### Films that contain aluminium: calculated band gap, electron affinity and ionisation energy

Here are the band gap, electron affinity and ionisation energy I got for 10 films that contain aluminium. All values were calculated in GPAW with HSE06@PBE. Before these runs, the structures had already been relaxed with LDA.

| crystal | crystal structure | film | band gap (eV) | electron affinity (eV) | ionisation energy (eV) |
|---|---|---|---|---|---|
| LuAl3O6(0001) | – | 9 Å, Lu at the surface | 2.130 | 1.22 | 3.34 |
| GaAlN2(11-20) | P3m1 | 7.8 Å | 3.489 | 3.01 | 6.50 |
| Ga3AlAs4(010) | Cm | 7.9 Å | 2.063 | 3.56 | 5.62 |
| AlP(10-10) | wurtzite | 6.6 Å | 2.589 | 3.63 | 6.22 |
| AlIn3As4(010) | Cm | 8.4 Å | 1.712 | 3.65 | 5.36 |
| GaAlP2(11-20) | P3m1 | 11.5 Å | 2.246 | 3.75 | 6.00 |
| Al2In2As3P(010) | Cm | 10.2 Å | 1.453 | 4.05 | 5.51 |
| Al2GaP3(11-20) | P3m1 | 9.6 Å | 1.666 | 4.39 | 6.06 |
| AlIn2As2P(010) | Cm | 6.2 Å | 1.071 | 4.50 | 5.57 |
| Al3As2P(100) | I-4m2 | 5.9 Å | 0.959 | 4.90 | 5.86 |

In terms of band gap, GaAlN2(11-20) was at the top with 3.489 eV and Al3As2P(100) at the bottom with 0.959 eV. The electron affinity and the band gap tended to move in opposite directions: where the electron affinity was larger, the band gap was mostly smaller. One exception was AlP(10-10): its electron affinity was larger than that of LuAl3O6(0001) (3.63 eV against 1.22 eV), yet its band gap was larger (2.589 eV against 2.130 eV). GaAlP2(11-20) and Ga3AlAs4(010) broke the trend as well: GaAlP2(11-20) had the larger electron affinity (3.75 eV against 3.56 eV), yet its band gap was larger than that of Ga3AlAs4(010) (2.246 eV against 2.063 eV). I split the table into the 5 crystals that contain arsenic and the remainder. The mean band gap was 1.452 eV for the first group and 2.424 eV for the second.